Calculations with rVV10 in the unnamed code were made for 13 gallium-doped crystals, and the change in volume per atom and maximum gap near the Fermi level obtained from them are listed below.

```
crystal     crystal structure                                                                defect  change in volume (%)  max. gap near the Fermi level (eV)
WMoSe4                  P-6m2                                            Ga-doped, cell of 24 atoms                  2.28                               0.433
MoSe2                P6_3/mmc                                            Ga-doped, cell of 24 atoms                  2.10                               0.403
MoS2                 P6_3/mmc                                            Ga-doped, cell of 24 atoms                  1.72                               0.517
SiS2                   P2_1/c                                            Ga-doped, cell of 36 atoms                  0.03                               2.769
Ge2SnPbSe4                 Pm  Ga-doped, +2.25% biaxial strain in the (001) plane, cell of 32 atoms                 -0.14                               0.757
GeSnSeS                    Pm                                            Ga-doped, cell of 32 atoms                 -0.37                               0.614
Bi2Se3                   R-3m                                            Ga-doped, cell of 35 atoms                 -0.38                               0.441
Ge2Sb2Te5               P-3m1                                            Ga-doped, cell of 36 atoms                 -0.45                               0.283
MnFeH4O4                 P2/m                                            Ga-doped, cell of 40 atoms                 -1.05                               0.331
PdGeS3                   C2/m                                            Ga-doped, cell of 30 atoms                 -1.07                               0.878
GeSnI2Br2                P2/m                                            Ga-doped, cell of 24 atoms                 -1.98                               1.173
CdSn5S6                    Pm                                            Ga-doped, cell of 24 atoms                 -2.35                               0.325
HgO                      Pnma                                            Ga-doped, cell of 32 atoms                 -2.40                               0.693
```

No clear relation between the maximum gap near the Fermi level and the change in volume per atom appeared in this table. Of all the crystals listed, Ga-doped SiS2 had the largest maximum gap near the Fermi level and Ga-doped Ge2Sb2Te5 the smallest.